# Calculated volume per atom, minimum optical phonon frequency, transverse speed of sound and shear modulus for crystals of space group C2 that contain nitrogen

The table lists volume per atom, minimum optical phonon frequency, transverse speed of sound and shear modulus for 10 crystals of space group C2 that contain nitrogen. I calculated every value with SevenNet-0, running SevenNet 0.13.0.

| crystal | volume per atom (Å³) | min. optical phonon at Γ (cm⁻¹) | transverse speed of sound (km/s) | shear modulus (GPa) |
|---|---|---|---|---|
| ZrHfN2 | 12.000 | 58.19 | 3.1 | 96.2 |
| ZrHf5N2 | 17.742 | 67.69 | 1.8 | 38.2 |
| Hf3Si3N8 | 11.794 | 86.45 | 3.1 | 69.7 |
| Si3Sn3N8 | 12.511 | 91.34 | 3.5 | 64.8 |
| In4N3F3 | 14.479 | 95.86 | 2.5 | 40.1 |
| HfSi3Ge2N8 | 11.163 | 98.36 | 3.7 | 76.6 |
| ZrSi3Ge2N8 | 11.300 | 111.41 | 4.0 | 73.2 |
| Si3Ge2SnN8 | 11.282 | 115.82 | 4.4 | 91.9 |
| Sc4N3F3 | 12.999 | 128.82 | 3.6 | 45.0 |
| Si3Ge3N8 | 10.620 | 170.18 | 5.0 | 114.2 |

Broadly speaking, a crystal with a higher transverse speed of sound has a smaller volume per atom, but the pattern is not strict. Sc4N3F3 and Hf3Si3N8 go the other way. The transverse speed of sound is 3.6 km/s for Sc4N3F3 and 3.1 km/s for Hf3Si3N8, so higher for Sc4N3F3, but the volume per atom of Sc4N3F3 is larger, 12.999 Å³ against 11.794 Å³.